Calculated values of the maximum atomic spin moment and degree of spin polarisation near the Fermi level for 7 crystals that contain platinum are collected in the table. The calculations used revPBE in Quantum ESPRESSO 7.5. The crystal structures were relaxed beforehand with PBEsol, a different method from the one used for these values. Only the formula is needed for the mean atomic mass, so it does not depend on the calculations.

```
crystal	structure	max. spin moment of an atom (μB)	degree of spin polarisation (%)	mean atomic mass (u)
Ni2PdPt	Cmmm	0.8	65.7	105
Co3Pt2Re3	P-6m2	1.0	13.6	141
CoCu2Pt	Pmmm	1.8	72.2	95
CoNi2Pt	Pmmm	1.9	68.4	93
FeNiPt2	P-6m2	2.9	61.0	126
FeNi2Pt	Cmmm	3.0	61.3	92
Mn2Ni5Pt	Pmmm	3.2	10.7	75
```

For the maximum atomic spin moment, the extremes are Mn2Ni5Pt at 3.2 μB and Ni2PdPt at 0.8 μB. On the whole, the mean atomic mass is lower where the maximum atomic spin moment is larger. Against this tendency, FeNiPt2 has a larger maximum atomic spin moment than CoCu2Pt (2.9 μB against 1.8 μB) and still a higher mean atomic mass (126 u against 95 u). Splitting the table, the 3 crystals that contain cobalt give a mean maximum atomic spin moment of 1.6 μB and the remaining ones 2.5 μB.